This table reports the change in volume per atom, gap between filled and empty levels and distance to the site's neighbours of 11 point defects in crystals that contain silicon, calculated with HISS using the unnamed code.

```
crystal   crystal structure                      defect  change in volume (%)  gap between filled and empty levels (eV)  mean distance to neighbours (Å)
SiO2                 rutile                    6.25% Se                  2.75                                     5.663                             1.94
HfSiO4             I4_1/amd   W-doped, cell of 48 atoms                  2.33                                     3.050                             1.86
In2Si2O7               C2/m  As-doped, cell of 44 atoms                  3.63                                     2.601                             2.20
Si2N2O               Cmc2_1  Co-doped, cell of 40 atoms                  1.81                                     2.355                             1.85
CdSiP2                I-42d                      25% Zn                 -2.53                                     2.292                             2.43
Si3N4                P6_3/m  Pt-doped, cell of 42 atoms                  1.29                                     2.252                             1.97
Ag2SiTe3             Cmc2_1  Au-doped, cell of 36 atoms                 -0.43                                     1.597                             2.75
SiC                  P6_3mc                    4.17% Mo                  1.61                                     1.542                             2.01
Si                     Cmcm  Mo-doped, cell of 36 atoms                  1.31                                     0.990                             2.46
BaSi2                  Pnma  Mg-doped, cell of 24 atoms                  0.76                                     0.923                             2.67
WSi2                 P6_222                    2.78% Sn                  1.27                                     0.467                             2.68
```

In most cases, a larger distance to the site's neighbours goes together with a smaller gap between filled and empty levels. An exception is SiO2 with 6.25% Se: its distance to the site's neighbours (1.94 Å) is larger than that of Co-doped Si2N2O (1.85 Å), yet its gap between filled and empty levels, 5.663 eV, is larger than that of Co-doped Si2N2O (2.355 eV). Splitting the table into the 4 crystals that contain oxygen and the rest gives mean values of gap between filled and empty levels of 3.417 eV and 1.438 eV, respectively.